## Calculated values: surface energy and mean nearest-neighbour distance of films with (11-20) faces

The following 15 films with (11-20) faces are shown with surface energy and mean nearest-neighbour distance. The calculations used PET-OMat-S and were run in UPET 0.3.1.

| crystal | crystal structure | film | surface energy (J/m²) | mean nearest-neighbour distance (Å) |
|---|---|---|---|---|
| Si2C(11-20) | P3m1 | 6.4 Å | 1.31 | 1.925 |
| LiMoC2(11-20) | R-3m | 7.7 Å | 0.54 | 1.943 |
| TiWC2(11-20) | R-3m | 4.6 Å | 2.82 | 2.099 |
| TaC(11-20) | WC type | 6.0 Å | 2.32 | 2.113 |
| NiS(11-20) | R3m | 4.7 Å | 0.56 | 2.193 |
| ZnS(11-20) | R3m | 5.8 Å | 0.41 | 2.293 |
| MgCdS2(11-20) | R3m | 4.1 Å | 0.38 | 2.409 |
| MnCo(11-20) | WC type | 6.1 Å | 2.76 | 2.414 |
| Al2Ni(11-20) | CdI2 type | 4.2 Å | 1.42 | 2.445 |
| GaIn2As2P(11-20) | P3m1 | 6.3 Å | 0.47 | 2.526 |
| AlCuAg2(11-20) | P3m1 | 5.7 Å | 0.97 | 2.537 |
| NiTe(11-20) | NiAs type | 9.9 Å | 0.50 | 2.564 |
| RhRu(11-20) | R-3m | 6.7 Å | 2.56 | 2.579 |
| MgPbSe2(11-20) | R-3m | 8.1 Å | 0.29 | 2.657 |
| Y(11-20) | hcp | 9.0 Å | 0.92 | 3.461 |

In this table, the surface energy does not clearly track the mean nearest-neighbour distance.